For 11 crystals that contain silicon, the table gives band gaps. The values come from HSE06 calculations that I run in the unnamed plane-wave code. These values use structures that I first relax with rVV10. The column with the mean atomic mass needs no calculation beyond the formula.

| crystal | band gap (eV) | mean atomic mass (u) |
|---|---|---|
| SiPbP2 (R3m) | 0.71 | 74.3 |
| SrSiP2 (P3m1) | 0.00 | 44.4 |
| In2SiS3 (P-1) | 2.03 | 59.0 |
| SiPbBi2 (R3m) | 0.00 | 163.3 |
| SiPbSb2 (R3m) | 0.00 | 119.7 |
| SiC (P6_3mc) | 2.95 | 20.0 |
| CdSiP2 (P3m1) | 0.00 | 50.6 |
| SiPbTeC (R3m) | 0.59 | 93.7 |
| SiP (C2/m) | 1.51 | 29.5 |
| SiGeP2 (P3m1) | 1.53 | 40.7 |
| SiC (zinc blende) | 2.24 | 20.0 |

As a rule, though not a strict one, a crystal with a larger band gap has a lower mean atomic mass. SiPbP2 and SrSiP2 go against this: SiPbP2 has the larger band gap (0.71 eV against 0.00 eV), yet its mean atomic mass is higher, 74.3 u against 44.4 u.